### Calculated substitution energy, change in volume per atom and distance to the site's neighbours for point defects in crystals that contain oxygen

The table below lists the substitution energy, change in volume per atom and distance to the site's neighbours of 12 point defects in crystals that contain oxygen, calculated with PET-OMAD-S+D3(BJ) in UPET 0.3.1.

```json
[
  {"crystal": "SnO2", "crystal structure": "I4_1/amd", "defect": "Ti-doped, cell of 30 atoms", "substitution energy (eV)": -3.8, "change in volume (%)": -1.597, "mean distance to neighbours (Å)": 1.97},
  {"crystal": "K3TaO8", "crystal structure": "I-42m", "defect": "Rb-doped, cell of 24 atoms", "substitution energy (eV)": 0.1, "change in volume (%)": 2.465, "mean distance to neighbours (Å)": 2.75},
  {"crystal": "Ba2TiSnO6", "crystal structure": "Amm2", "defect": "Zr-doped, cell of 40 atoms", "substitution energy (eV)": -0.9, "change in volume (%)": 1.492, "mean distance to neighbours (Å)": 2.06},
  {"crystal": "AlGa3O6", "crystal structure": "Cm", "defect": "Si-doped, cell of 30 atoms", "substitution energy (eV)": -1.5, "change in volume (%)": -0.573, "mean distance to neighbours (Å)": 1.66},
  {"crystal": "Li2NbBiO6", "crystal structure": "R3", "defect": "Pb-doped, cell of 70 atoms", "substitution energy (eV)": 0.9, "change in volume (%)": 2.017, "mean distance to neighbours (Å)": 2.18},
  {"crystal": "Ta2O5", "crystal structure": "C2/c", "defect": "Au-doped, cell of 42 atoms", "substitution energy (eV)": 11.4, "change in volume (%)": -0.586, "mean distance to neighbours (Å)": 1.98},
  {"crystal": "Mg5ZnO6", "crystal structure": "C2/m", "defect": "In-doped, cell of 24 atoms", "substitution energy (eV)": 5.1, "change in volume (%)": 4.729, "mean distance to neighbours (Å)": 2.20},
  {"crystal": "CaMg3O8", "crystal structure": "R-3", "defect": "Sr-doped, cell of 48 atoms", "substitution energy (eV)": -0.1, "change in volume (%)": 2.748, "mean distance to neighbours (Å)": 2.42},
  {"crystal": "SrTiO3", "crystal structure": "cubic perovskite", "defect": "Si-doped, cell of 40 atoms", "substitution energy (eV)": 1.2, "change in volume (%)": -2.195, "mean distance to neighbours (Å)": 1.83},
  {"crystal": "HfTiO4", "crystal structure": "C2/m", "defect": "Zr-doped, cell of 36 atoms", "substitution energy (eV)": 0.4, "change in volume (%)": 0.220, "mean distance to neighbours (Å)": 2.06},
  {"crystal": "MgZnO2", "crystal structure": "R3m", "defect": "Y-doped, cell of 32 atoms", "substitution energy (eV)": -0.7, "change in volume (%)": 3.256, "mean distance to neighbours (Å)": 2.12},
  {"crystal": "Y2O3", "crystal structure": "P-3m1", "defect": "Sc-doped, cell of 45 atoms", "substitution energy (eV)": 0.4, "change in volume (%)": -0.857, "mean distance to neighbours (Å)": 2.30}
]
```

The substitution energy was highest for Au-doped Ta2O5 (11.4 eV) and lowest for Ti-doped SnO2 (-3.8 eV). Across the table, the substitution energy gave no clear indication of the distance to the site's neighbours.